Crystals that contain cadmium compared by mean nearest-neighbour distance and density

This table holds mean nearest-neighbour distance and density for 8 crystals that contain cadmium. The values come from PET-OMat-S calculations in UPET. Mean atomic masses are taken from the formula and were not calculated.

```
crystal             mean nearest-neighbour distance (Å)  density (g/cm³)  mean atomic mass (u)
MgCd3S4 (P-43m)                                    2.51              4.0                  61.2
GaInCdSiAs4 (I-4)                                  2.48              5.0                  78.1
Zn2Cd2Te3Se (Pmm2)                                 2.65              5.4                 102.2
ZnCdTe2 (Pmc2_1)                                   2.73              5.5                 108.2
ZnCd2Te3 (Imm2)                                    2.74              5.5                 112.2
CdAg2SnTe3S (P1)                                   2.65              5.6                 107.7
Zn5CdO6 (P3m1)                                     2.01              5.7                  44.6
CdHgTeSe (P3m1)                                    2.75              6.5                 129.9
```

- The mean nearest-neighbour distance is largest for CdHgTeSe (2.75 Å) and smallest for Zn5CdO6 (2.01 Å).
- Crystals with a higher mean atomic mass mostly have a larger mean nearest-neighbour distance.
- Compare GaInCdSiAs4 and MgCd3S4: the mean atomic mass is 78.1 u against 61.2 u, the mean nearest-neighbour distance 2.48 Å against 2.51 Å, so GaInCdSiAs4 combines a higher mean atomic mass with a mean nearest-neighbour distance that is smaller.